Calculated densities of states near the Fermi level of crystals of space group C2/m

To get a feel for how such data can be read, we start from a table of 14 crystals of space group C2/m. Their densities of states near the Fermi level were calculated with rSCAN in VASP. The structures used here were not relaxed with the same method but had been relaxed beforehand with PBEsol. The mean atomic mass is listed only for comparison, since it can be found from the formula without any calculation.

| crystal | DOS within 0.2 eV of the Fermi level (states/eV per atom) | mean atomic mass (u) |
|---|---|---|
| TaNbAl6 | 0.117 | 54 |
| SrCaAu4As4 | 0.161 | 122 |
| TaNbN2 | 0.164 | 75 |
| Ag2SnPbS4 | 0.198 | 84 |
| VPt2Te2Se4 | 0.318 | 112 |
| Ni3Sn4 | 0.370 | 93 |
| GaIn | 0.372 | 92 |
| GeSn | 0.411 | 96 |
| ZrHfCo4Si4 | 0.456 | 62 |
| SrCaNi4As4 | 0.485 | 66 |
| RbSrFe4As4 | 0.571 | 70 |
| TaPt2Te2Se4 | 0.660 | 127 |
| NbPt2Te2Se4 | 0.735 | 117 |
| KSrFe4As4 | 0.766 | 65 |

Reading down the column, we find that the density of states near the Fermi level is highest for KSrFe4As4, at 0.766 states/eV per atom, and lowest for TaNbAl6, at 0.117 states/eV per atom. It is worth checking whether the mean atomic mass and the density of states near the Fermi level are related, but in this table there is no clear connection between them.